Using the unnamed code with r2SCAN, the minimum optical phonon frequency, maximum zone-centre phonon frequency without LO shift and band gap were calculated for 7 crystals of space group P-1, and the table below presents them side by side. The column for mean atomic mass stands apart from the rest, because it is determined by the formula rather than obtained from the calculations.

| crystal | min. optical phonon at Γ (cm⁻¹) | max. phonon at Γ, no LO shift (cm⁻¹) | band gap (eV) | mean atomic mass (u) |
|---|---|---|---|---|
| NbBiO4 | 48 | 886 | 3.0 | 61 |
| Ba2LaRuO6 | 46 | 739 | 1.0 | 61 |
| NbAlO4 | 87 | 977 | 3.2 | 31 |
| Sc8Al2GaInN12 | 124 | 720 | 1.2 | 32 |
| LiGaMo2O8 | 71 | 995 | 4.0 | 33 |
| NbAsO4 | 68 | 928 | 2.6 | 39 |
| TaVO5 | 73 | 958 | 2.0 | 45 |

The band gap ranges from 1.0 eV for Ba2LaRuO6 up to 4.0 eV for LiGaMo2O8, so these two crystals mark the smallest and the largest band gap in the table. On the whole, the band gap and the maximum zone-centre phonon frequency without LO shift rise together: where the band gap is larger, the maximum zone-centre phonon frequency without LO shift is mostly higher too, with some exceptions. Compare NbBiO4 with TaVO5: NbBiO4 has the larger band gap, 3.0 eV against 2.0 eV, while its maximum zone-centre phonon frequency without LO shift of 886 cm⁻¹ is lower than the 958 cm⁻¹ of TaVO5. A calculation of this sort does not establish that a crystal can be made, and some of the crystals considered here exist only on paper.